## Crystals of space group Cmc2_1 that contain oxygen: minimum direct gaps

The values in the table are computed ones: the minimum direct gaps of 12 crystals of space group Cmc2_1 that contain oxygen, from PBE runs in CP2K 2026.2. The mean atomic mass in the table is not a result of the calculations but follows directly from the formula.

| crystal | mean atomic mass (u) | minimum direct gap (eV) |
|---|---|---|
| Hf2N2O | 80.20 | 3.433 |
| TiO2 | 26.62 | 3.200 |
| Li4ZrS3O | 25.68 | 2.663 |
| ScNbO4 | 33.64 | 2.880 |
| TaAlO4 | 45.32 | 3.601 |
| TaBiO4 | 75.65 | 3.094 |
| La2Ti2O7 | 44.14 | 3.156 |
| NbInO4 | 45.29 | 2.401 |
| Zn3SO2 | 43.37 | 1.205 |
| Sc2ZrGeO7 | 33.25 | 1.788 |
| Sc2HfGeO7 | 41.18 | 1.741 |
| Sc2TiGeO7 | 29.31 | 3.199 |

Sorted from the largest minimum direct gap to the smallest minimum direct gap, the list starts with TaAlO4 at 3.601 eV and ends with Zn3SO2 at 1.205 eV. In this table the minimum direct gap and the mean atomic mass show no clear relation to each other. These results do not establish that all of the crystals can be made. Some of them have so far existed only on paper.